## Computed effective electron mass and band gap, crystals that contain yttrium

For 8 crystals that contain yttrium, effective electron mass and band gap were calculated with vdW-DF-cx, using SIESTA. The results are collected below. The geometries come from a prior relaxation with PBE. The mean atomic mass needs no calculation, since it follows from each formula.

| crystal | structure | electron mass (mₑ) | band gap (eV) | mean atomic mass (u) |
|---|---|---|---|---|
| Y2Al2BN5 | R3m | 0.218 | 1.234 | 31.3 |
| Y2SiGeO7 | Cm | 0.477 | 4.364 | 35.5 |
| LaY7H8O8 | P4mm | 0.568 | 1.957 | 37.4 |
| LaYAl2O6 | P4/mmm | 0.502 | 3.064 | 37.8 |
| LaYH2O2 | P4/nmm | 0.794 | 2.325 | 43.6 |
| YGa3N4 | Pc | 0.208 | 1.728 | 44.3 |
| YGaIn2O6 | R3 | 0.257 | 1.927 | 48.4 |
| LaYTa2O8 | P2 | 1.758 | 3.858 | 59.8 |

Most crystals with a larger band gap also have a larger effective electron mass, with some exceptions. Y2SiGeO7 and LaYH2O2 go against this. Y2SiGeO7 has the larger band gap (4.364 eV against 2.325 eV), yet its effective electron mass, 0.477 mₑ, is smaller than that of LaYH2O2, 0.794 mₑ. Y2SiGeO7 has the largest band gap in the table (4.364 eV), and Y2Al2BN5 has the smallest band gap (1.234 eV).